Calculations with r2SCAN, carried out in VASP, provide the maximum shift of a host atom, outward shift of the neighbours and defect formation energy of the 7 point defects in crystals that contain copper listed in the table below.

| crystal | crystal structure | defect | max. shift of a host atom (Å) | mean outward shift of neighbours (Å) | defect formation energy (eV) |
|---|---|---|---|---|---|
| ZrCuSiP | P4/nmm | P-on-Si antisite, cell of 32 atoms | 0.031 | 0.00 | −0.42 |
| MgCuP | Pnma | Cu vacancy, cell of 23 atoms | 0.142 | −0.04 | 0.34 |
| Al4CuPt | I422 | Al-on-Cu antisite, cell of 24 atoms | 0.112 | 0.07 | 0.43 |
| CuPd | CsCl type | Pd-on-Cu antisite, cell of 32 atoms | 0.059 | 0.06 | 0.89 |
| CuS2 | Pa-3 | Cu-on-S antisite, cell of 24 atoms | 0.154 | −0.04 | 1.83 |
| CuBS2 | I-42d | B-on-Cu antisite, cell of 32 atoms | 0.227 | −0.22 | 4.72 |
| Ba2CuHgO4 | P4/mmm | Hg-on-Ba antisite, cell of 32 atoms | 0.054 | 0.00 | 6.59 |

Crystals with a larger maximum shift of a host atom tend to have a smaller outward shift of the neighbours, although the relation is not strict. Compared with the P-on-Si antisite in ZrCuSiP, the Al-on-Cu antisite in Al4CuPt has the larger maximum shift of a host atom (0.112 Å against 0.031 Å) and nevertheless the larger outward shift of the neighbours (0.07 Å against 0.00 Å), contrary to the tendency. Among these crystals, the outward shift of the neighbours is largest for the Al-on-Cu antisite in Al4CuPt (0.07 Å) and smallest for the B-on-Cu antisite in CuBS2 (−0.22 Å).

Energies are reported for neutral defects, the atoms being exchanged with the pure elements.